Here are the densities of 8 crystals of two elements, as obtained from optB88-vdW calculations with VASP 6.6.1. The mean atomic mass column needs no calculation, since it is fixed by the formula.

\begin{tabular}{lrrr}
\hline
crystal & structure & density (g/cm³) & mean atomic mass (u) \\
\hline
In2Au & antifluorite & 9.39 & 142 \\
PbTe & rock salt & 7.90 & 167 \\
SnO2 & P4\_2/mnm & 6.68 & 50 \\
InTe & rock salt & 6.45 & 121 \\
BAs & CsCl type & 5.35 & 43 \\
BeTe & zinc blende & 4.98 & 68 \\
GaP & wurtzite & 4.02 & 50 \\
TiO & P4/mmm & 3.27 & 32 \\
\hline
\end{tabular}

The extremes of the density are In2Au at 9.39 g/cm³ and TiO at 3.27 g/cm³. There is a tendency for the mean atomic mass to be higher where the density is higher. An exception to this is SnO2 compared with BeTe. Its density is higher (6.68 g/cm³ against 4.98 g/cm³), and still its mean atomic mass (50 u) is lower than that of BeTe (68 u). The volume per atom explains why BeTe ends up less dense than SnO2 despite its heavier atoms: 22.79 Å³ versus 12.48 Å³. With density equal to mean atomic mass over volume per atom, the larger volume decides the comparison.